MACE-MPA-0 calculations in MACE supply the density and volume per atom for the 9 crystals that contain sulfur of this table. Unlike the other columns, the mean atomic mass follows directly from the formula.

| crystal | structure | density (g/cm³) | mean atomic mass (u) | volume per atom (Å³) |
|---|---|---|---|---|
| Na2MgS2 | P-4m2 | 1.74 | 26.9 | 25.727 |
| K2S | antifluorite | 1.75 | 36.8 | 34.916 |
| ZrTi3S8 | C222 | 3.22 | 40.9 | 21.132 |
| SnS2 | P6_222 | 2.70 | 60.9 | 37.484 |
| ZnSnS2 | P4/mmm | 4.93 | 62.1 | 20.894 |
| LaCuS2 | R-3m | 3.65 | 66.6 | 30.315 |
| AgSbS2 | C2/c | 4.93 | 73.4 | 24.721 |
| Ta3S4 | C2/m | 9.17 | 95.9 | 17.354 |
| TaInSeS | Pmm2 | 7.31 | 101.7 | 23.101 |

The volume per atom ranges from 17.354 Å³ for Ta3S4 to 37.484 Å³ for SnS2. A higher density mostly goes with a smaller volume per atom. SnS2 has a higher density than Na2MgS2 (2.70 g/cm³ against 1.74 g/cm³). Its volume per atom, at 37.484 Å³, is nevertheless larger than the 25.727 Å³ of Na2MgS2. Density equals the mean atomic mass divided by the volume per atom. For SnS2 the mean atomic mass is 60.9 u, against 26.9 u for Na2MgS2, which outweighs its larger volume per atom and makes SnS2 the denser crystal. A near match in density (1.74 g/cm³ for Na2MgS2, 1.75 g/cm³ for K2S) comes with a clear gap in volume per atom (25.727 Å³ against 34.916 Å³).